Computed lattice parameter a, shear modulus and elastic constant C12 for crystals of the CsCl type

I calculated the lattice parameter a, shear modulus and elastic constant C12 of 6 crystals of the CsCl type with PET-OMat-S in UPET 0.3.1 and list the results in the table below.

```
crystal   a (Å)  shear modulus (GPa)  C12 (GPa)
TiRu     3.0808               108.48     109.23
HfRu     3.2423                98.64     100.08
ZrRu     3.2708                80.87      98.82
TiZn     3.1460                50.67      98.65
GdZn     3.6103                30.03      38.28
ZnAg     3.1843                20.40      83.38
```

A higher shear modulus mostly goes along with a higher elastic constant C12 in this set. An exception: GdZn has a higher shear modulus than ZnAg (30.03 GPa against 20.40 GPa), yet its elastic constant C12 of 38.28 GPa is lower than the 83.38 GPa of ZnAg. The 3 crystals that contain zinc have a mean shear modulus of 33.70 GPa, against 96.00 GPa for the rest.